Listed below are the density and minimum optical phonon frequency of 20 crystals of four elements. The numbers come from calculations with MACE-MPA-0 as the method and MACE as the code.

```
crystal              density (g/cm³)  min. optical phonon at Γ (cm⁻¹)
LiLu4AlTe8 (F-43m)             6.280                             30.2
In2Ni2CuAg (Amm2)              7.992                             36.9
MgCuPb2O4 (P4/mmm)             7.068                           −149.0
LaSc2AlO6 (Pmn2_1)             4.727                            −59.1
TaNbH2O6 (R-3)                 6.647                          −1338.2
K2RuBr3Cl3 (R3m)               3.182                            −33.4
BaCaZr2O6 (I-42m)              5.231                           −110.6
HfVCrN3 (I4mm)                 8.855                             96.4
InBAsP (Pm)                    4.936                             52.0
LiZr2AsO6 (P4/mmm)             4.237                           −310.5
Fe3Ir6Si2Ge (P-3m1)           14.512                            −35.9
Fe2CoNi2Pt3 (Pmm2)            13.704                             89.1
BaSn2PbO6 (Pm)                 7.772                            −42.5
Mg2GeSe2O2 (Cm)                3.495                             20.1
Mg2NbGeO6 (R3)                 4.754                            140.2
CuBC4N4 (P-43m)                1.918                            106.0
BaZrNi8Sn2 (Cmmm)              8.188                            −43.5
Ti3V2MoN6 (Pmm2)               6.297                           −127.2
NaHf2BiO6 (R3)                 8.270                             92.9
BaWP2O8 (C2/m)                 4.705                             37.7
```

Of all crystals in the table, Fe3Ir6Si2Ge has the highest density, at 14.512 g/cm³, and CuBC4N4 the lowest, at 1.918 g/cm³. The density and the minimum optical phonon frequency show no clear relation in this table. A mean density of 9.961 g/cm³ is found for the 3 crystals that contain nickel, compared with 6.052 g/cm³ for all others. The phonon frequencies are listed in the table below, and any negative entry is to be read as an imaginary frequency. Where such an entry appears, the structure is not stable in the form given.